**Results for crystals of space group P2/m that contain sulfur: lattice parameter b, minimum optical phonon frequency, bulk modulus and maximum zone-centre phonon frequency without LO shift**

For 11 crystals of space group P2/m that contain sulfur, the lattice parameter b, minimum optical phonon frequency, bulk modulus and maximum zone-centre phonon frequency without LO shift were calculated with PET-OMat-S, using UPET 0.3.1. The values are collected below.

```
crystal     b (Å)  min. optical phonon at Γ (cm⁻¹)  bulk modulus (GPa)  max. phonon at Γ, no LO shift (cm⁻¹)
Pb6Te2SeS3   4.40                            -53.2                  46                                 177.3
Pb3SeS2      4.30                            -27.0                  50                                 204.4
Ge4Te2SeS    4.09                           -118.9                  49                                 172.4
NiAgSe2S2    3.83                             42.4                  72                                 436.6
PdSnTe2S2    3.81                             54.1                  30                                 281.0
WMoSO9       3.77                           -707.6                 154                                 883.6
TiPdTe2S2    3.69                            -70.0                  33                                 323.1
MgReS4       3.62                            110.4                  87                                 357.7
NaCrMoS4     3.40                           -168.4                  35                                 358.4
FeReS4       3.33                            155.3                 142                                 431.4
CrMoC2S2     3.04                           -342.0                 126                                 712.8
```

On the whole, the maximum zone-centre phonon frequency without LO shift falls as the lattice parameter b rises: where the lattice parameter b is larger, the maximum zone-centre phonon frequency without LO shift tends to be lower. Compare NiAgSe2S2 and TiPdTe2S2: the lattice parameter b is 3.83 Å for NiAgSe2S2 and 3.69 Å for TiPdTe2S2, while the maximum zone-centre phonon frequency without LO shift is 436.6 cm⁻¹ and 323.1 cm⁻¹. So here the larger lattice parameter b goes with the higher maximum zone-centre phonon frequency without LO shift. Split by whether they contain selenium, the crystals give mean lattice parameters b of 4.16 Å (the 4 that do) and 3.52 Å (the rest). No crystal here has a lattice parameter b above that of Pb6Te2SeS3, which is 4.40 Å, and none has one below that of CrMoC2S2, which is 3.04 Å. When a frequency in this table is negative, it should be read as imaginary. The presence of an imaginary frequency tells us that this form of the structure is not stable. Some of these crystals exist only on paper. Calculations like these do not show which of them can be made.